Using GPAW with HSE06@PBE, we calculated the band gaps of 12 crystals of space group I4/mcm. Here are the numbers. We took structures that had already been relaxed with r2SCAN. The mean atomic mass needs no calculation of this kind, since the formula fixes it.

| crystal | band gap (eV) | mean atomic mass (u) |
|---|---|---|
| CsHF2 | 8.7 | 43.0 |
| K3SeO4F | 6.1 | 31.0 |
| SrHfO3 | 5.9 | 62.8 |
| Na3SeO4F | 5.6 | 25.7 |
| KClF4 | 5.5 | 25.1 |
| KBrF4 | 5.0 | 32.5 |
| Tl3SeO4F | 4.1 | 86.1 |
| KInS2 | 3.2 | 54.5 |
| CsInS2 | 3.1 | 78.0 |
| KSn2Br5 | 3.1 | 84.5 |
| KSn2I5 | 2.1 | 113.9 |
| InAgS2 | 1.2 | 71.7 |

The band gap is largest for CsHF2 (8.7 eV) and smallest for InAgS2 (1.2 eV). Crystals with a higher mean atomic mass tend to have a smaller band gap, though not in every case. For CsHF2 against KClF4 it works the other way: the higher mean atomic mass belongs to CsHF2 (43.0 u against 25.1 u), but the band gap of CsHF2 is larger (8.7 eV against 5.5 eV). The mean band gap is 5.8 eV for the group of 6 crystals that contain fluorine, against 3.1 eV outside that group.

One limit to keep in mind: calculations of this kind do not show whether a crystal can be made, and some of these exist only on paper.